The table holds calculated volume per atom, effective hole mass, effective electron mass and formation energy of 8 crystals of four elements. Method: r2SCAN+D4. Program: VASP.

```json
[
  {"crystal": "Bi2SeSCl2 (Pmc2_1)", "volume per atom (Å³)": 27.475, "hole mass (mₑ)": 1.6, "electron mass (mₑ)": 0.569, "formation energy (eV/atom)": -0.82},
  {"crystal": "Ag6AsPO6 (R3)", "volume per atom (Å³)": 13.648, "hole mass (mₑ)": 0.8, "electron mass (mₑ)": 0.760, "formation energy (eV/atom)": -0.85},
  {"crystal": "Cd3Bi2S2Cl8 (C2/m)", "volume per atom (Å³)": 26.081, "hole mass (mₑ)": 1.8, "electron mass (mₑ)": 0.801, "formation energy (eV/atom)": -1.09},
  {"crystal": "Al2GaInSb4 (P-4m2)", "volume per atom (Å³)": 30.363, "hole mass (mₑ)": 0.1, "electron mass (mₑ)": 0.131, "formation energy (eV/atom)": -0.21},
  {"crystal": "Zn4CdSe2S3 (R3m)", "volume per atom (Å³)": 21.701, "hole mass (mₑ)": 0.4, "electron mass (mₑ)": 0.167, "formation energy (eV/atom)": -0.89},
  {"crystal": "MgCd2Te2Se (Cm)", "volume per atom (Å³)": 32.030, "hole mass (mₑ)": 0.3, "electron mass (mₑ)": 0.138, "formation energy (eV/atom)": -0.79},
  {"crystal": "InSb2BrO4 (P4/mmm)", "volume per atom (Å³)": 15.580, "hole mass (mₑ)": 0.7, "electron mass (mₑ)": 0.256, "formation energy (eV/atom)": -1.56},
  {"crystal": "Bi4Te4SeS (P2/m)", "volume per atom (Å³)": 32.700, "hole mass (mₑ)": 0.2, "electron mass (mₑ)": 0.112, "formation energy (eV/atom)": -0.35}
]
```

The volume per atom is largest for Bi4Te4SeS (32.700 Å³) and smallest for Ag6AsPO6 (13.648 Å³). Sorted by formation energy, the crystals show a mostly rising volume per atom. A crystal with a higher formation energy usually has a larger volume per atom. Ag6AsPO6 and Cd3Bi2S2Cl8 break the trend. The formation energy is higher for Ag6AsPO6 (-0.85 eV/atom) than for Cd3Bi2S2Cl8 (-1.09 eV/atom). The volume per atom is smaller for Ag6AsPO6 (13.648 Å³) than for Cd3Bi2S2Cl8 (26.081 Å³). Split the table by whether the crystals contain selenium. The 4 that do have a mean volume per atom of 28.477 Å³. The others have a mean of 21.418 Å³.

The calculations say nothing about whether each crystal can be made. Some of them exist only on paper.